I calculated the density and mean nearest-neighbour distance of 9 crystals of space group Cm with r2SCAN, using VASP, and the table lists the results. The column of mean atomic mass needs no calculation, since the formula fixes it.

```
crystal     density (g/cm³)  mean atomic mass (u)  mean nearest-neighbour distance (Å)
GeSn6C                  5.8                  99.6                                2.451
Si7Ge4Sn                3.8                  50.5                                2.402
SiGe3Sn2                5.1                  80.6                                2.483
ZrHfC2                  9.6                  73.4                                2.325
Mg5HgTe6                4.4                  90.6                                2.799
YAl4InN6                4.5                  33.0                                1.939
GaAlP2                  3.2                  39.7                                2.364
Hf3Nb4C3N4             10.4                  71.4                                2.209
MgCd7O8                 6.2                  58.7                                2.126
```

I see a general tendency for the mean atomic mass to be higher in crystals whose mean nearest-neighbour distance is larger. The tendency does not hold for Si7Ge4Sn and ZrHfC2: with 2.402 Å the mean nearest-neighbour distance of Si7Ge4Sn is larger than the 2.325 Å of ZrHfC2, while the mean atomic mass of Si7Ge4Sn, 50.5 u, is lower than that of ZrHfC2, 73.4 u. The largest mean nearest-neighbour distance in the table belongs to Mg5HgTe6 (2.799 Å), the smallest to YAl4InN6 (1.939 Å).